Here we look at 11 films that contain strontium. Their minimum direct gap, surface energy and ionisation energy, as listed below, are results of calculations with PBEsol, performed in GPAW 26.7.0.

| crystal | crystal structure | film | minimum direct gap (eV) | surface energy (J/m²) | ionisation energy (eV) |
|---|---|---|---|---|---|
| SrClF(11-20) | P6_3/mmc | 4.1 Å | 5.648 | 0.42 | 7.59 |
| SrPbF4(11-20) | R-3m | 4.1 Å | 5.257 | 0.33 | 6.59 |
| BaSrCl4(101) | P4/mmm | 12.3 Å | 5.158 | 0.19 | 7.12 |
| SrZrO3(100) | Pnma | 11.6 Å | 3.591 | 1.25 | 5.93 |
| BaSr4O5(010) | Immm | 10.4 Å | 2.461 | 0.49 | 3.53 |
| Sr2SO(11-20) | R-3m | 7.8 Å | 2.296 | 0.70 | 4.19 |
| SrGaSiH(11-20) | P3m1 | 4.2 Å | 1.049 | 0.92 | 3.88 |
| SrCuO2(001) | Cmcm | 7.8 Å | 0.597 | 0.86 | 3.97 |
| Sr2PdO3(001) | Immm | 19.1 Å | 0.431 | 0.67 | 2.81 |
| KSr2AsI2(11-20) | P-6m2 | 6.7 Å | 0.302 | 0.44 | 2.65 |
| BaSrBiCl(110) | P4/mmm | 13.2 Å | 0.275 | 0.26 | 3.29 |

Broadly speaking, the ionisation energy increases with the minimum direct gap in this set, so that a larger minimum direct gap generally means a higher ionisation energy. The trend does not hold for BaSr4O5(010) and SrCuO2(001). Although the minimum direct gap of BaSr4O5(010) is larger (2.461 eV compared with 0.597 eV), its ionisation energy of 3.53 eV is lower than the 3.97 eV of SrCuO2(001). Of the crystals in the table, SrClF(11-20) has the largest minimum direct gap, 5.648 eV, and BaSrBiCl(110) has the smallest, 0.275 eV.